Each row of the table is one of 13 crystals that contain bismuth, and the columns give the elastic constant C12, elastic constant C13 and static permittivity. These values were obtained by calculation with PBEsol in VASP.

| crystal | structure | C12 (GPa) | C13 (GPa) | static relative permittivity |
|---|---|---|---|---|
| Li3BiO4 | I-42m | 55.45 | 52.2 | 7.90 |
| NbBiO4 | I4_1/amd | 56.39 | 86.4 | 88.10 |
| Na2NbBiO6 | R3 | 70.21 | 88.5 | 66.11 |
| SrBi2O6 | P-31m | 90.23 | 48.0 | 11.60 |
| BiVO4 | P4/nbm | 92.89 | 112.4 | 64.79 |
| ScGaBi2O6 | R-3 | 96.81 | 48.4 | 55.73 |
| GaBiTeO6 | P312 | 125.51 | 95.6 | 22.27 |
| GaInBi2O6 | P-6m2 | 126.93 | 127.4 | 54.47 |
| GaBiSeO6 | P312 | 132.32 | 95.0 | 26.16 |
| TiPbBi2O6 | R3 | 136.01 | 63.7 | 42.50 |
| In3BiO6 | R3 | 141.31 | 101.7 | 18.70 |
| Al3BiO6 | R3 | 145.17 | 94.4 | 21.13 |
| ScAl2BiO6 | R3 | 147.57 | 81.2 | 27.78 |

The highest static permittivity belongs to NbBiO4 (88.10), the lowest to Li3BiO4 (7.90). If you look for a link between elastic constant C12 and static permittivity here, you will not find a clear one.